Calculations with rev-vdW-DF2 in VASP yield the density, formation energy and maximum atomic spin moment of 6 crystals that contain iridium, which the table collects. These calculations leave open whether all the crystals can be made, and a number of them exist only on paper.

```
crystal      structure  density (g/cm³)  formation energy (eV/atom)  max. spin moment of an atom (μB)
CoIrBi2O6         P4mm           10.352                     -0.9750                               1.1
TiIrBr6           C2/c            5.590                     -1.0047                               0.8
MnIrBr6           C2/c            5.630                     -0.7124                               3.8
TiMnIr2Br12         C2            5.528                     -0.8894                               4.3
Sc2CoIrO6         P4mm            6.279                     -1.7804                               0.4
CoIrAs2O6         P4mm            7.148                     -0.6286                               1.1
```

No crystal here exceeds TiMnIr2Br12 in maximum atomic spin moment, and none falls below Sc2CoIrO6. As a tendency, the formation energy is higher in those crystals whose maximum atomic spin moment is larger.

TiMnIr2Br12 and CoIrAs2O6 go against this tendency: TiMnIr2Br12 has the larger maximum atomic spin moment of the two (4.3 μB against 1.1 μB), yet its formation energy, -0.8894 eV/atom, is lower than that of CoIrAs2O6, -0.6286 eV/atom. Averaged over the 3 crystals that contain oxygen, the maximum atomic spin moment is 0.9 μB. Over the remaining crystals it is 3.0 μB.